Calculated elastic constant C44, Young's modulus and elastic constant C11 of crystals of space group P6_3/mmc

Listed below are the elastic constant C44, Young's modulus and elastic constant C11 of 9 crystals of space group P6_3/mmc, each of them calculated at the r2SCAN level with the unnamed code.

| crystal | C44 (GPa) | Young's modulus (GPa) | C11 (GPa) |
|---|---|---|---|
| MgWN2 | 185 | 511.57 | 623.58 |
| AlCuO2 | 42 | 229.39 | 319.01 |
| MnAl2Si | 92 | 236.17 | 312.65 |
| Zr2HfC | 65 | 199.02 | 266.72 |
| Au | 15 | 58.77 | 190.50 |
| NaIn2 | 10 | 41.76 | 73.90 |
| Na2S | 21 | 29.83 | 58.07 |
| Na2Se | 18 | 28.27 | 51.04 |
| Na2Te | 13 | 21.85 | 40.37 |

There is a general tendency for the elastic constant C11 to increase along with the Young's modulus: a higher Young's modulus usually goes together with a higher elastic constant C11. The comparison between MnAl2Si and AlCuO2 does not fit this picture. The Young's modulus of MnAl2Si is 236.17 GPa, higher than the 229.39 GPa of AlCuO2, but the elastic constant C11 of MnAl2Si is lower, at 312.65 GPa compared with 319.01 GPa. Of all the crystals listed, MgWN2 shows the highest elastic constant C11 (623.58 GPa), while the lowest elastic constant C11 belongs to Na2Te (40.37 GPa).